Crystals of space group P6_3/mmc: bulk modulus and Young's modulus

This table holds calculated bulk modulus and Young's modulus for 14 crystals of space group P6_3/mmc. The method was r2SCAN, and the program was the unnamed code.

| crystal | bulk modulus (GPa) | Young's modulus (GPa) |
|---|---|---|
| Hf3AlC2 | 164 | 310 |
| Zr2TlC | 125 | 201 |
| Sn | 43 | 64 |
| Al2GeC | 130 | 188 |
| ScZn4InO7 | 154 | 138 |
| Zr2AlC | 131 | 236 |
| Ti3AlC2 | 168 | 326 |
| AlCuO2 | 188 | 229 |
| Sc2Ge | 86 | 92 |
| InCuO2 | 140 | 109 |
| GaCuO2 | 175 | 177 |
| Na2S | 31 | 30 |
| LiAuGe | 74 | 57 |
| Rb3Cr2Cl9 | 14 | 19 |

Young's modulus and bulk modulus tend to rise together in this table. An exception is Zr2AlC. Its Young's modulus, 236 GPa, is higher than that of GaCuO2, 177 GPa, but its bulk modulus, 131 GPa, is lower than the 175 GPa of GaCuO2. In the series AlCuO2 229 GPa, GaCuO2 177 GPa, InCuO2 109 GPa, one element moves down its group and the Young's modulus falls each time.